Elastic constant C13, elastic constant C33 and elastic constant C11 for a set of crystals of three elements

This entry collects calculated values of the elastic constant C13, elastic constant C33 and elastic constant C11 for 7 crystals of three elements. All calculations were carried out in the unnamed code at the r2SCAN+D4 level.

```json
[
  {"crystal": "CsS2O6", "structure": "R-3m", "C13 (GPa)": 92.0, "C33 (GPa)": 280, "C11 (GPa)": 292.7},
  {"crystal": "AlGaS3", "structure": "R3c", "C13 (GPa)": 57.3, "C33 (GPa)": 187, "C11 (GPa)": 182.8},
  {"crystal": "GaAlAs2", "structure": "R3m", "C13 (GPa)": 36.3, "C33 (GPa)": 156, "C11 (GPa)": 147.1},
  {"crystal": "GaAlSb2", "structure": "R3m", "C13 (GPa)": 27.7, "C33 (GPa)": 114, "C11 (GPa)": 107.1},
  {"crystal": "MgHg3S4", "structure": "P3m1", "C13 (GPa)": 45.0, "C33 (GPa)": 94, "C11 (GPa)": 81.5},
  {"crystal": "Ag3SI", "structure": "R3", "C13 (GPa)": 38.8, "C33 (GPa)": 65, "C11 (GPa)": 74.9},
  {"crystal": "Li3SI", "structure": "R3", "C13 (GPa)": 18.0, "C33 (GPa)": 51, "C11 (GPa)": 49.7}
]
```

Of all entries, the elastic constant C11 is highest for CsS2O6 and lowest for Li3SI, the values being 292.7 GPa and 49.7 GPa respectively. The order of the crystals by elastic constant C33 coincides fully with their order by elastic constant C11.